### A table of crystals that contain aluminium with their density, minimum direct gap and volume per atom

Below are 7 crystals that contain aluminium. Their density, minimum direct gap and volume per atom come from r2SCAN calculations carried out in VASP. Unlike the other columns, the mean atomic mass comes directly from the formula, not from the calculations.

```
crystal      structure  mean atomic mass (u)  density (g/cm³)  minimum direct gap (eV)  volume per atom (Å³)
Al2Ga3InN6          Pm                    38              5.5                      1.9                11.728
Al2GaInN4         Amm2                    37              5.1                      2.1                11.875
ScAl2GaSb4          Cm                    82              4.4                      1.0                31.067
AlGaIn2AsP3         Cm                    62              4.4                      1.3                23.514
Sc5Al3N8          C2/m                    26              4.2                      0.9                10.292
SrAl2C2          P-3m1                    33              3.9                      1.7                14.125
Al3InSbP3         Pmm2                    51              3.6                      1.3                23.773
```

- Comparing any two crystals, the one with the higher mean atomic mass usually has the larger volume per atom too.
- Al2Ga3InN6 and SrAl2C2 go against this tendency: Al2Ga3InN6 has the higher mean atomic mass (38 u against 33 u), yet its volume per atom, 11.728 Å³, is smaller than that of SrAl2C2, 14.125 Å³.
- Of all entries, ScAl2GaSb4 has the largest volume per atom (31.067 Å³) and Sc5Al3N8 has the smallest (10.292 Å³).